Calculated ionisation energy, electron affinity and minimum direct gap of films with (110) faces

All entries in the table below, the ionisation energy, electron affinity and minimum direct gap of 11 films with (110) faces, are results of calculations with WC performed in Quantum ESPRESSO. The crystal structures had been relaxed beforehand with PBEsol.

```json
[
  {"crystal": "Cs2PtI2Br4(110)", "crystal structure": "–", "film": "8 Å, I at the surface", "ionisation energy (eV)": 5.63, "electron affinity (eV)": 4.738, "minimum direct gap (eV)": 0.9},
  {"crystal": "Cs2PtBr6(110)", "crystal structure": "–", "film": "8 Å, Br at the surface", "ionisation energy (eV)": 6.36, "electron affinity (eV)": 4.720, "minimum direct gap (eV)": 1.6},
  {"crystal": "Zr3W2O10(110)", "crystal structure": "–", "film": "7 Å, W at the surface", "ionisation energy (eV)": 4.93, "electron affinity (eV)": 4.615, "minimum direct gap (eV)": 0.4},
  {"crystal": "AlSb(110)", "crystal structure": "zinc blende", "film": "17.4 Å", "ionisation energy (eV)": 4.87, "electron affinity (eV)": 4.272, "minimum direct gap (eV)": 1.2},
  {"crystal": "SiO2(110)", "crystal structure": "rutile", "film": "14.8 Å", "ionisation energy (eV)": 7.89, "electron affinity (eV)": 4.036, "minimum direct gap (eV)": 3.9},
  {"crystal": "Si(110)", "crystal structure": "diamond", "film": "7.7 Å, H-capped", "ionisation energy (eV)": 4.74, "electron affinity (eV)": 3.636, "minimum direct gap (eV)": 1.1},
  {"crystal": "GaAlN2(110)", "crystal structure": "–", "film": "8 Å, Al at the surface", "ionisation energy (eV)": 4.40, "electron affinity (eV)": 3.420, "minimum direct gap (eV)": 1.7},
  {"crystal": "AlN(110)", "crystal structure": "zinc blende", "film": "6.2 Å", "ionisation energy (eV)": 5.79, "electron affinity (eV)": 3.323, "minimum direct gap (eV)": 2.7},
  {"crystal": "ZrO2(110)", "crystal structure": "–", "film": "7 Å, Zr at the surface", "ionisation energy (eV)": 5.87, "electron affinity (eV)": 2.616, "minimum direct gap (eV)": 3.3},
  {"crystal": "Sc4AlN5(110)", "crystal structure": "C2/m", "film": "8.8 Å", "ionisation energy (eV)": 3.24, "electron affinity (eV)": 2.553, "minimum direct gap (eV)": 0.8},
  {"crystal": "Y2Si2O7(110)", "crystal structure": "C2/m", "film": "16.1 Å", "ionisation energy (eV)": 6.36, "electron affinity (eV)": 2.046, "minimum direct gap (eV)": 4.3}
]
```

The minimum direct gap and the ionisation energy broadly go together: where the minimum direct gap is larger, the ionisation energy is usually higher as well. The tendency breaks down for GaAlN2(110) and Cs2PtI2Br4(110): GaAlN2(110) has the larger minimum direct gap of the two (1.7 eV against 0.9 eV), yet its ionisation energy (4.40 eV) is lower than that of Cs2PtI2Br4(110) (5.63 eV). Of the crystals in the table, Y2Si2O7(110) has the largest minimum direct gap, at 4.3 eV, and Zr3W2O10(110) the smallest, at 0.4 eV. If we separate out the 4 crystals that contain oxygen, their mean minimum direct gap comes to 3.0 eV, while the rest average 1.4 eV.